# Mean nearest-neighbour distance, Young's modulus, maximum zone-centre phonon frequency without LO shift and formation energy of crystals of four elements

The table covers 18 crystals of four elements. Each row gives mean nearest-neighbour distance, Young's modulus, maximum zone-centre phonon frequency without LO shift and formation energy as calculated with PET-OMat-S, using UPET.

| crystal | structure | mean nearest-neighbour distance (Å) | Young's modulus (GPa) | max. phonon at Γ, no LO shift (cm⁻¹) | formation energy (eV/atom) |
|---|---|---|---|---|---|
| ZrCo2SnH6 | Amm2 | 1.733 | 81.12 | 1532.0 | -0.072 |
| VZnCu2S4 | I-4 | 2.276 | 64.03 | 393.2 | -0.573 |
| Zn5TeSeS3 | R3m | 2.407 | 72.35 | 315.7 | -0.683 |
| TiNb3C2N2 | P-6m2 | 2.201 | 303.50 | 697.2 | -0.908 |
| Ti3Ga2Pd3B | Amm2 | 2.461 | 148.35 | 470.1 | -0.472 |
| NbAlNiCu | P4mm | 2.549 | 176.91 | 306.2 | -0.282 |
| Y6ScGaN8 | C2/m | 2.359 | 233.58 | 569.4 | -1.533 |
| TaV2WC4 | C2/m | 2.121 | 436.58 | 692.0 | -0.338 |
| AlGaInSb3 | Pmm2 | 2.733 | 58.22 | 316.6 | -0.121 |
| Hf2NbVN4 | Cm | 2.137 | 324.99 | 646.2 | -1.431 |
| TiCoNi2Ge4 | Pm | 2.410 | 84.85 | 291.2 | -0.238 |
| CoNi2Cu3P3 | Amm2 | 2.285 | 99.29 | 374.5 | -0.269 |
| TiTa2Nb2N5 | R3m | 2.180 | 227.99 | 528.4 | -1.090 |
| Ti2Al12WMo | P4/mmm | 2.700 | 194.38 | 366.5 | -0.314 |
| BaHfCCl | R3m | 2.552 | 99.08 | 501.1 | -0.864 |
| Cu2B2Te3S | C2 | 2.169 | 109.31 | 568.0 | 0.055 |
| Mn2CoRhGe2 | P-6m2 | 2.461 | 114.42 | 277.1 | -0.250 |
| AlIn2SbN2 | Pm | 2.166 | 59.69 | 772.0 | -0.102 |

Mn2CoRhGe2 has the lowest maximum zone-centre phonon frequency without LO shift, 277.1 cm⁻¹, and ZrCo2SnH6 the highest, 1532.0 cm⁻¹. Crystals with a higher maximum zone-centre phonon frequency without LO shift mostly have a smaller mean nearest-neighbour distance, though not without exception. BaHfCCl and Zn5TeSeS3 go against this: BaHfCCl has the higher maximum zone-centre phonon frequency without LO shift (501.1 cm⁻¹ against 315.7 cm⁻¹), yet its mean nearest-neighbour distance is larger, 2.552 Å against 2.407 Å.